The following table summarizes calculated density of states near the Fermi level and work function for 8 films with (111) faces. The calculations employed LDA as implemented in VASP 6.6.1. All calculations were performed on structures previously relaxed at the PBEsol level.

| crystal | crystal structure | film | DOS within 0.2 eV of the Fermi level (states/eV per atom) | work function (eV) |
|---|---|---|---|---|
| Sc3Al(111) | Cu3Au type | 12.6 Å | 1.552 | 3.921 |
| V(111) | – | 8 Å, V at the surface | 1.486 | 4.029 |
| Li4Zn3Cd(111) | – | 14 Å, Cd at the surface | 0.429 | 4.153 |
| Zr3Al(111) | Cu3Au type | 7.5 Å | 1.774 | 4.284 |
| Li2Au3Pd3(111) | – | 9 Å, Pd at the surface | 0.376 | 4.939 |
| TaCo3(111) | Cu3Au type | 8.3 Å | 1.632 | 5.179 |
| MnBe3(111) | Cu3Au type | 7.4 Å | 0.560 | 5.373 |
| Co(111) | fcc | 12.0 Å | 1.026 | 5.396 |

The present results reveal no clear association between density of states near the Fermi level and work function. Among the crystals considered, Zr3Al(111) has the highest density of states near the Fermi level (1.774 states/eV per atom), while Li2Au3Pd3(111) has the lowest (0.376 states/eV per atom).